Calculated density of states near the Fermi level and mean nearest-neighbour distance of crystals of space group Imm2

Here the calculated density of states near the Fermi level and mean nearest-neighbour distance are shown for 15 crystals of space group Imm2. The values come from PBEsol calculations carried out in VASP 6.6.1.

| crystal | DOS within 0.2 eV of the Fermi level (states/eV per atom) | mean nearest-neighbour distance (Å) |
|---|---|---|
| Al3Co | 0.344 | 2.4497 |
| Nb2PbS | 0.718 | 2.5790 |
| TaMoC2 | 0.587 | 2.1857 |
| Ca2MgCuPd | 0.507 | 2.7932 |
| AlGaAuSb3 | 0.379 | 2.6484 |
| CrHg2Ge2 | 0.354 | 2.6441 |
| Hf2Ti3SiCN3 | 0.411 | 2.1408 |
| Zr4HfCN4 | 0.310 | 2.2660 |
| Au2GeSe3 | 0.287 | 2.4662 |
| Zr2SeS | 0.103 | 2.6546 |
| Cd2ReC2 | 0.393 | 2.1434 |
| CaAl2In2 | 0.293 | 2.8173 |
| Al2NiCu | 0.375 | 2.4800 |
| Ta3NbN4 | 0.049 | 2.1912 |
| TiTaNbN3 | 0.425 | 2.1333 |

In this table, the mean nearest-neighbour distance and the density of states near the Fermi level show no clear relation to each other. Compare AlGaAuSb3 and Zr2SeS: the mean nearest-neighbour distance is nearly equal (2.6484 Å and 2.6546 Å), yet the density of states near the Fermi level differs clearly (0.379 states/eV per atom and 0.103 states/eV per atom).